**Calculated elastic constant C13, minimum optical phonon frequency and Debye temperature of crystals of space group I4/mmm**

The following table gives calculated values of elastic constant C13, minimum optical phonon frequency and Debye temperature for 15 crystals of space group I4/mmm. All values were obtained with PET-MAD-S 1.6 in UPET 0.3.1.

```
crystal    C13 (GPa)  min. optical phonon at Γ (cm⁻¹)  elastic Debye temperature (K)
RbI3             2.3                            -37.5                           92.7
BaSrBi          13.6                             47.5                          169.8
Li3AuBr4        19.5                            -43.6                          195.1
Na2MgF4         32.2                            -50.7                          504.8
ThGeSe          58.7                             67.8                          285.8
Y2Sc2InN5       88.9                            105.1                          644.6
TaNb7           93.5                             85.9                          153.2
Nb7V            96.5                             96.1                          169.1
Hf4TiN5         96.7                             70.0                          483.7
YPd2Si2        109.0                            106.1                          368.8
Cu2PdH2        126.1                            108.1                          332.6
Nb4CN2         138.5                             68.1                          514.3
TaPd8          142.1                            107.4                          298.3
Cu2AgPt        143.7                            107.5                          265.0
Ta3NbRu4       169.7                             85.0                          256.6
```

Of the crystals listed, Ta3NbRu4 has the highest elastic constant C13, at 169.7 GPa, and RbI3 the lowest elastic constant C13, at 2.3 GPa. The table shows a broad tendency for the minimum optical phonon frequency to follow the elastic constant C13: where the elastic constant C13 is higher, the minimum optical phonon frequency is usually higher too. One departure concerns Nb4CN2 and Y2Sc2InN5. With an elastic constant C13 of 138.5 GPa, Nb4CN2 exceeds Y2Sc2InN5 (88.9 GPa), while its minimum optical phonon frequency, at 68.1 cm⁻¹, is lower than that of Y2Sc2InN5, at 105.1 cm⁻¹. Another such case is that of Ta3NbRu4 and YPd2Si2. The elastic constant C13 of Ta3NbRu4, 169.7 GPa, is higher than that of YPd2Si2, 109.0 GPa, whereas the minimum optical phonon frequency of Ta3NbRu4 (85.0 cm⁻¹) is lower than that of YPd2Si2 (106.1 cm⁻¹). A mean elastic constant C13 of 135.1 GPa is found for the 3 crystals that contain tantalum, as against 77.1 GPa for the rest of the table. A negative phonon frequency in the table stands for an imaginary one. It follows that the corresponding structure is not stable in this form.